**Results table: outward shift of the neighbours, maximum shift of a host atom and gap between filled and empty levels of selenium vacancies in crystals that contain selenium**

The table below lists the outward shift of the neighbours, maximum shift of a host atom and gap between filled and empty levels of 11 selenium vacancies in crystals that contain selenium, calculated with r2SCAN in the unnamed plane-wave code.

| crystal | crystal structure | defect | mean outward shift of neighbours (Å) | max. shift of a host atom (Å) | gap between filled and empty levels (eV) |
|---|---|---|---|---|---|
| Zn2Cd3Se2S3 | R3m | Se vacancy (next to 3 Cd and 1 Zn), cell of 29 atoms | -0.36 | 0.6 | 1.5 |
| KFeSe2 | C2/c | Se vacancy, cell of 31 atoms | 0.37 | 0.4 | 1.0 |
| ZnCd5Hg2Se8 | Cm | Se vacancy (site 2 of 8), cell of 31 atoms | -0.23 | 1.3 | 1.3 |
| ZnCd2Se2S | I-4m2 | Se vacancy, cell of 29 atoms | -0.09 | 0.7 | 1.6 |
| Zn5TeSe3S | Imm2 | Se vacancy (site 2 of 3), cell of 29 atoms | -0.14 | 0.8 | 1.8 |
| Ga2Se2S | Imm2 | Se vacancy, cell of 44 atoms | -0.13 | 0.7 | 1.8 |
| Sn3PbSe4 | Pm-3m | Se vacancy (next to 6 Sn), cell of 31 atoms | -0.07 | 0.1 | 0.0 |
| MgCd5Se6 | P3m1 | Se vacancy (site 3 of 6), cell of 47 atoms | -0.28 | 0.8 | 1.6 |
| Pb7Se2S5 | C2/m | Se vacancy, cell of 27 atoms | -0.11 | 0.1 | 0.5 |
| SrAgBiSe3 | P2_1/m | Se vacancy (next to 1 Ag, 2 Bi and 3 Sr), cell of 23 atoms | -0.11 | 0.6 | 1.4 |
| MgMnCr4Se8 | F-43m | Se vacancy (next to 3 Cr and 1 Mn), cell of 27 atoms | 0.22 | 0.5 | 0.0 |

Crystals with a larger maximum shift of a host atom mostly have a smaller outward shift of the neighbours, though not in every case. Compare the Se vacancy in Zn5TeSe3S with the Se vacancy in Zn2Cd3Se2S3. The maximum shift of a host atom of the Se vacancy in Zn5TeSe3S is larger (0.8 Å against 0.6 Å), yet its outward shift of the neighbours (-0.14 Å) is larger than that of the Se vacancy in Zn2Cd3Se2S3 (-0.36 Å). Of all entries, the Se vacancy in KFeSe2 has the largest outward shift of the neighbours at 0.37 Å, while the Se vacancy in Zn2Cd3Se2S3 has the smallest at -0.36 Å.